Calculated values of substitution energy, change in volume per atom and distance to the site's neighbours across gallium-doped crystals

Below we give the substitution energy, change in volume per atom and distance to the site's neighbours for 8 gallium-doped crystals, as calculated with PBE+D3(BJ) in GPAW.

<table>
<tr><th>crystal</th><th>crystal structure</th><th>defect</th><th>substitution energy (eV)</th><th>change in volume (%)</th><th>mean distance to neighbours (Å)</th></tr>
<tr><td>TiSn2Se6</td><td>P-3m1</td><td>Ga-doped, cell of 36 atoms</td><td>0.2</td><td>−2.49</td><td>2.61</td></tr>
<tr><td>ZnCl2</td><td>P4_2/nmc</td><td>Ga-doped, cell of 24 atoms</td><td>1.4</td><td>2.11</td><td>2.45</td></tr>
<tr><td>WMoTeS3</td><td>P3m1</td><td>Ga-doped, cell of 36 atoms</td><td>2.9</td><td>0.90</td><td>2.72</td></tr>
<tr><td>GeSn3Se8</td><td>P-3m1</td><td>Ga-doped, cell of 36 atoms</td><td>0.2</td><td>−2.52</td><td>2.62</td></tr>
<tr><td>GeSnSe4</td><td>P-3m1</td><td>Ga-doped, cell of 24 atoms</td><td>0.3</td><td>−3.75</td><td>2.61</td></tr>
<tr><td>CrSiTe3</td><td>R-3</td><td>Ga-doped, cell of 30 atoms</td><td>0.0</td><td>−1.63</td><td>2.55</td></tr>
<tr><td>NbSnS4</td><td>P-3m1</td><td>Ga-doped, cell of 24 atoms</td><td>0.1</td><td>−3.13</td><td>2.45</td></tr>
<tr><td>GeSnS4</td><td>P3m1</td><td>Ga-doped, cell of 24 atoms</td><td>0.6</td><td>−4.79</td><td>2.47</td></tr>
</table>

Of all entries, Ga-doped WMoTeS3 shows the highest substitution energy, at 2.9 eV, while Ga-doped CrSiTe3 shows the lowest substitution energy, at 0.0 eV. In this set, the change in volume per atom does not follow the substitution energy in any evident way. For the 5 entries that contain tin, the average substitution energy comes to 0.3 eV, while the remaining entries average 1.4 eV. The defects carry no charge, and we compute their energies with the pure elements as the reservoir for exchanged atoms.